The following values of surface energy and work function were obtained by calculation for 10 films that contain nickel. All calculations used LDA as implemented in CP2K 2026.2.

| crystal | crystal structure | film | surface energy (J/m²) | work function (eV) |
|---|---|---|---|---|
| CoNiSi4(101) | P4/mmm | 9.2 Å | 1.6 | 5.147 |
| CoNi2Si6(100) | Immm | 3.8 Å | 1.8 | 4.833 |
| CoNiMo2(110) | Pmmm | 8.6 Å | 3.0 | 5.343 |
| ZnNi2Cu(110) | Heusler | 8.0 Å | 2.2 | 5.104 |
| TiCoNiSi6(100) | I4mm | 3.6 Å | 1.7 | 4.829 |
| LaNi2Ge2(100) | I4/mmm | 4.2 Å | 1.5 | 3.967 |
| Al3Ni(010) | C2/m | 4.2 Å | 1.5 | 4.492 |
| NiGe(010) | Pnma | 3.4 Å | 1.6 | 4.755 |
| NiSb2(010) | Pnnm | 12.7 Å | 1.1 | 4.709 |
| NiB(001) | Cmcm | 10.4 Å | 3.1 | 5.426 |

A larger work function mostly goes together with a higher surface energy in this table. One departure from this concerns CoNiSi4(101) and CoNi2Si6(100). Although the work function of CoNiSi4(101) is larger, at 5.147 eV against 4.833 eV, its surface energy is lower, at 1.6 J/m² against 1.8 J/m². Of all entries, NiB(001) has the highest surface energy (3.1 J/m²) and NiSb2(010) the lowest (1.1 J/m²).